Crystals of space group Pnma: lattice parameter c and refractive index

Take 6 crystals of space group Pnma. Their lattice parameter c and refractive index, as listed below, were obtained from PBE calculations in VASP 6.6.1.

```
crystal,c (Å),long-wavelength refractive index
NaTaO3,5.53,2.299
YAlO3,5.21,2.028
SrH2,7.30,2.022
GeO2,8.18,1.871
Li2HIO,6.60,1.663
SrF2,7.51,1.539
```

In the table, NaTaO3 has the highest refractive index. That value is 2.299. At the other end sits SrF2, with 1.539. Now compare the lattice parameter c with the refractive index. Crystals whose lattice parameter c is larger mostly have a lower refractive index. This is a tendency, not a strict rule. Not every pair follows this. For NaTaO3, the lattice parameter c is 5.53 Å, above the 5.21 Å of YAlO3. But the refractive index of NaTaO3 is 2.299, which is higher than the 2.028 of YAlO3.